For 8 films with (100) faces, the table gives the density of states near the Fermi level, work function and maximum atomic spin moment obtained from PBE calculations in VASP 6.6.1.

| crystal | crystal structure | film | DOS within 0.2 eV of the Fermi level (states/eV per atom) | work function (eV) | max. spin moment of an atom (μB) |
|---|---|---|---|---|---|
| TiAu3(100) | I4/mmm | 4.3 Å | 0.93 | 4.92 | 0.429 |
| Ni5Pd(100) | C2/m | 12.4 Å | 1.81 | 5.01 | 0.769 |
| Ni2Pd(100) | Immm | 5.3 Å | 1.91 | 4.56 | 0.836 |
| Co3Ni2RhIr2(100) | – | 10 Å, Rh at the surface | 1.32 | 4.80 | 1.794 |
| Co6Pd(100) | C2/m | 8.4 Å | 1.09 | 4.64 | 1.887 |
| Fe2Co5(100) | – | 8 Å, Fe at the surface | 1.21 | 4.27 | 2.916 |
| Mn2AlAs(100) | P2_1 | 4.7 Å | 0.58 | 4.31 | 3.191 |
| Mn2FeGe(100) | Ama2 | 4.2 Å | 1.03 | 4.44 | 3.215 |

Where the work function is larger, the maximum atomic spin moment is usually smaller. An exception is Mn2FeGe(100) against Fe2Co5(100): Mn2FeGe(100) has the larger work function of the two (4.44 eV against 4.27 eV), yet its maximum atomic spin moment of 3.215 μB is larger than that of Fe2Co5(100) (2.916 μB). At 3.215 μB, the maximum atomic spin moment of Mn2FeGe(100) is the largest in the set. That of TiAu3(100), 0.429 μB, is the smallest.